Mean nearest-neighbour distance, minimum direct gap and density of crystals that contain sulfur

The table below lists the mean nearest-neighbour distance, minimum direct gap and density of 11 crystals that contain sulfur, calculated with PBEsol in the unnamed plane-wave code.

| crystal | structure | mean nearest-neighbour distance (Å) | minimum direct gap (eV) | density (g/cm³) |
|---|---|---|---|---|
| Pb2TeS | Pmmn | 2.99 | 0.269 | 8.070 |
| HgPb5S6 | P-6m2 | 2.77 | 1.294 | 6.540 |
| LuAgS2 | I4_1/amd | 2.65 | 2.398 | 7.148 |
| Cd5HgS6 | P3m1 | 2.52 | 0.615 | 5.325 |
| ZnHgS2 | P3m1 | 2.38 | 0.246 | 6.195 |
| Zn5Cd2S7 | R3m | 2.34 | 1.415 | 4.450 |
| ScCuS2 | I-42d | 2.33 | 1.322 | 3.540 |
| RuAsS | P2_1/c | 2.32 | 1.314 | 7.239 |
| GeSO3 | P2_1/m | 1.65 | 3.166 | 3.367 |
| Li2SO4 | Fddd | 1.63 | 6.126 | 2.592 |
| Ag2SeC2SN2 | Pm | 1.56 | 2.274 | 3.414 |

The largest minimum direct gap in the table belongs to Li2SO4, with 6.126 eV. The smallest belongs to ZnHgS2, with 0.246 eV. As a rule, though not without exception, a crystal with a larger minimum direct gap has a lower density. The trend does not hold for every pair. LuAgS2 has the larger minimum direct gap (2.398 eV against 0.615 eV), yet its density is higher than that of Cd5HgS6 (7.148 g/cm³ against 5.325 g/cm³). For the 3 entries that contain mercury, the minimum direct gap averages 0.718 eV. For all other entries it averages 2.285 eV. ScCuS2 and RuAsS have nearly the same minimum direct gap, 1.322 eV and 1.314 eV, but clearly different densities: 3.540 g/cm³ and 7.239 g/cm³.